## Calculated Poisson's ratio and maximum zone-centre phonon frequency without LO shift of crystals of space group R3

The following table gives calculated values for 8 crystals of space group R3: the Poisson's ratio and maximum zone-centre phonon frequency without LO shift, obtained with MACE-MPA-0 in MACE 0.3.16.

```
crystal     Poisson's ratio  max. phonon at Γ, no LO shift (cm⁻¹)
La2LuInO6              0.34                                541.46
Al4Ni3Pt               0.30                                354.68
Ni4Sb3S5               0.29                                311.18
Sc3AlO6                0.28                                641.69
La2MgHfO6              0.24                                678.64
MnCo3Ge3Pb             0.34                                250.17
Y2ScGaO6               0.32                                586.39
ScGaO3                 0.28                                625.79
```

As a tendency, a higher maximum zone-centre phonon frequency without LO shift goes with a lower Poisson's ratio. A few crystals may depart from it. Compare La2LuInO6 with Ni4Sb3S5: the maximum zone-centre phonon frequency without LO shift is higher for La2LuInO6 (541.46 cm⁻¹) than for Ni4Sb3S5 (311.18 cm⁻¹), while the Poisson's ratio of La2LuInO6 (0.34) is higher than that of Ni4Sb3S5 (0.29). This is an exception to the tendency.